Band gap and net spin moment per atom across a set of crystals that contain manganese

In GPAW, with r2SCAN, the band gap and net spin moment per atom were calculated for 13 crystals that contain manganese, and the table reports the results. Before these calculations, all structures were relaxed with rev-vdW-DF2. Unlike the other columns, the mean atomic mass comes from the formula rather than from the calculations.

| crystal | band gap (eV) | mean atomic mass (u) | net moment per atom (μB) |
|---|---|---|---|
| MnSeS (P2/m) | 0.000 | 55 | 1.003 |
| MnFeSe2 (P-4m2) | 0.000 | 67 | 0.996 |
| Sc2MnGeTe5 (P3m1) | 0.428 | 95 | 0.556 |
| MnGeBi2Te5 (P3m1) | 0.675 | 132 | 0.556 |
| MnTe2 (CdI2 type) | 0.000 | 103 | 1.040 |
| MnCl2 (C2/m) | 2.997 | 42 | 0.000 |
| MnBiS3 (C2/m) | 0.555 | 72 | 0.000 |
| MnCdCl4 (C2/m) | 2.978 | 52 | 0.833 |
| Mn2AsPS6 (Cm) | 0.000 | 41 | 0.800 |
| MnCl3 (R-3) | 0.000 | 40 | 1.000 |
| MnPS3 (C2/m) | 1.681 | 36 | 0.000 |
| MnSnCl6 (R3) | 1.798 | 48 | 0.625 |
| Mn2TeSeS2 (Pm) | 0.000 | 63 | 1.016 |

- Of the entries, 4 contain chlorine, and their mean band gap is 1.943 eV, compared with 0.371 eV for the remaining crystals.
- In general, a larger net spin moment per atom goes with a smaller band gap in this table.
- Compare MnCdCl4 and MnBiS3. Although the net spin moment per atom of MnCdCl4 is larger (0.833 μB against 0.000 μB), its band gap (2.978 eV) is larger than the 0.555 eV of MnBiS3.